### Computed density of states near the Fermi level and mean nearest-neighbour distance of films with (001) faces

Using PBE in VASP 6.6.1, we calculated the density of states near the Fermi level and mean nearest-neighbour distance of 12 films with (001) faces, which the table below summarizes.

| crystal | crystal structure | film | DOS within 0.2 eV of the Fermi level (states/eV per atom) | mean nearest-neighbour distance (Å) |
|---|---|---|---|---|
| ScBN2(001) | C2/m | 9.8 Å | 0.136 | 1.6586 |
| GdTiN2(001) | – | 10 Å, Ti at the surface | 0.415 | 2.0620 |
| Sr2CrO4(001) | I4/mmm | 6.4 Å | 0.464 | 2.1367 |
| HfP(001) | rock salt | 13.1 Å | 0.482 | 2.5608 |
| NiAsSe(001) | P2_13 | 11.8 Å | 0.501 | 2.3935 |
| YS(001) | rock salt | 11.1 Å | 0.517 | 2.7343 |
| W3Si4Ge2(001) | – | 12 Å, Ge at the surface | 0.612 | 2.6191 |
| HfVGe(001) | – | 7 Å, Ge at the surface | 0.758 | 2.6474 |
| Ga2FeCo3As2(001) | – | 9 Å, Fe at the surface | 0.812 | 2.3639 |
| TiRuSi(001) | Pnma | 14.5 Å | 0.821 | 2.4629 |
| ZrNi(001) | Cmcm | 6.1 Å | 1.110 | 2.5810 |
| Pd5Pt2(001) | – | 14 Å, Pt at the surface | 2.224 | 2.7694 |

The density of states near the Fermi level mostly increases together with the mean nearest-neighbour distance. Compared with TiRuSi(001), YS(001) has a larger mean nearest-neighbour distance (2.7343 Å against 2.4629 Å) but a lower density of states near the Fermi level (0.517 states/eV per atom against 0.821 states/eV per atom), contrary to the trend. The density of states near the Fermi level is highest for Pd5Pt2(001) (2.224 states/eV per atom) and lowest for ScBN2(001) (0.136 states/eV per atom). The mean nearest-neighbour distance of YS(001) (2.7343 Å) is close to that of Pd5Pt2(001) (2.7694 Å), whereas their density of states near the Fermi level differs clearly, 0.517 states/eV per atom compared with 2.224 states/eV per atom.